## Calculated minimum direct gaps for crystals of three elements

We calculated the minimum direct gaps of 11 crystals of three elements with HSE06. The calculations were run in VASP, and the results are collected in the table below. All structures were first relaxed with PBE+D3(BJ). Only then were the listed properties calculated, with a different method. The mean atomic mass is not a result of the calculations. It follows directly from the chemical formula.

```
crystal   structure  mean atomic mass (u)  minimum direct gap (eV)
MgTiO3         P4mm                    24                    4.970
Ge2CO2        I-4m2                    38                    2.772
AlInS3           Cm                    48                    2.799
ZrSnS4        P-3m1                    56                    2.371
LiBiO2         P4mm                    62                    2.410
ZnCd3Se4      I-42m                    90                    1.522
SbSI           Pnma                    94                    2.289
BiSBr          Pnma                   107                    2.783
W2TeSe3      Pmn2_1                   122                    1.297
WTeSe        P6_3mc                   130                    1.920
HgPbI4         R-3m                   153                    2.339
```

Of the crystals listed, MgTiO3 has the largest minimum direct gap, at 4.970 eV, and W2TeSe3 has the smallest minimum direct gap, at 1.297 eV. The minimum direct gap and the mean atomic mass tend to run in opposite directions here. Where the minimum direct gap is larger, the mean atomic mass is mostly lower. Compare BiSBr with ZrSnS4: the minimum direct gap of BiSBr is larger (2.783 eV against 2.371 eV), while its mean atomic mass is higher (107 u against 56 u). This runs against the tendency. The 3 crystals that contain selenium have a mean minimum direct gap of 1.580 eV. For the others the mean is 2.842 eV.